# Exercise: density of states near the Fermi level, maximum atomic spin moment and degree of spin polarisation near the Fermi level for a set of crystals that contain chromium

The values in the table were not taken from experiment but calculated with RPBE in VASP 6.6.1: they gave the density of states near the Fermi level, maximum atomic spin moment and degree of spin polarisation near the Fermi level of 8 crystals that contain chromium. The calculations started from structures that had been relaxed with PBEsol. The mean atomic mass in the table was not a result of the calculations but followed directly from the formula.

```
crystal          mean atomic mass (u)  DOS within 0.2 eV of the Fermi level (states/eV per atom)  max. spin moment of an atom (μB)  degree of spin polarisation (%)
HfTiCrN3 (I4mm)                    53                                                        0.4                             2.381                                6
CrFe2 (P-3m1)                      55                                                        1.0                             2.012                               18
Ta2CrC3 (Immm)                     75                                                        0.3                             2.212                                8
NbCrSe2 (P-6m2)                    76                                                        0.4                             3.695                               37
CrInF5 (Immm)                      37                                                        0.1                             3.738                              100
CrAl8Mo (C2/m)                     36                                                        0.4                             0.727                                3
CrGaF5 (Immm)                      31                                                        0.1                             3.742                              100
CrAlF5 (Immm)                      25                                                        0.1                             3.757                              100
```

The table showed a tendency for the maximum atomic spin moment to be larger in crystals whose degree of spin polarisation near the Fermi level was higher. For CrFe2 compared with HfTiCrN3, the tendency was reversed. The degree of spin polarisation near the Fermi level was 18 % against 6 %, while the maximum atomic spin moment was 2.012 μB against 2.381 μB, so CrFe2 had the higher degree of spin polarisation near the Fermi level and still the smaller maximum atomic spin moment. Of all entries, CrAlF5 had the largest maximum atomic spin moment (3.757 μB) and CrAl8Mo the smallest maximum atomic spin moment (0.727 μB).